# Calculated band gap on the k-point mesh and maximum atomic spin moment of crystals that contain iron

Values: band gap on the k-point mesh and maximum atomic spin moment of 8 crystals that contain iron, obtained from PBE+U calculations run in VASP 6.6.1. Zero stands for any gap under 0.1 eV. Unlike the other columns, the mean atomic mass is fixed by the formula.

| crystal | mean atomic mass (u) | gap on the k-point mesh (eV) | max. spin moment of an atom (μB) |
|---|---|---|---|
| LiV3Fe2O8 (R3m) | 29 | 1.31 | 4.3 |
| V5FeO9F3 (Amm2) | 28 | 0.00 | 4.3 |
| V4CrFe3O16 (C2) | 28 | 2.02 | 4.3 |
| Gd2Mn3Fe12Cu2 (R-3m) | 67 | 0.00 | 7.0 |
| Sr2Fe7F18 (P-1) | 34 | 3.26 | 3.8 |
| Fe2Mo2O7 (Fdd2) | 38 | 1.99 | 3.7 |
| Cs3MgFe2F9 (P6_3/mmc) | 47 | 4.15 | 3.8 |
| MnFeSbO6 (P4_2nm) | 37 | 0.66 | 4.3 |

The 5 crystals that contain oxygen have a mean band gap on the k-point mesh of 1.20 eV, the others one of 2.47 eV. In most pairs of crystals, the one with the larger maximum atomic spin moment has the smaller band gap on the k-point mesh. Compare Sr2Fe7F18 and Fe2Mo2O7: the maximum atomic spin moment is 3.8 μB against 3.7 μB, so larger for Sr2Fe7F18, but the band gap on the k-point mesh of Sr2Fe7F18, 3.26 eV, is larger than the 1.99 eV of Fe2Mo2O7.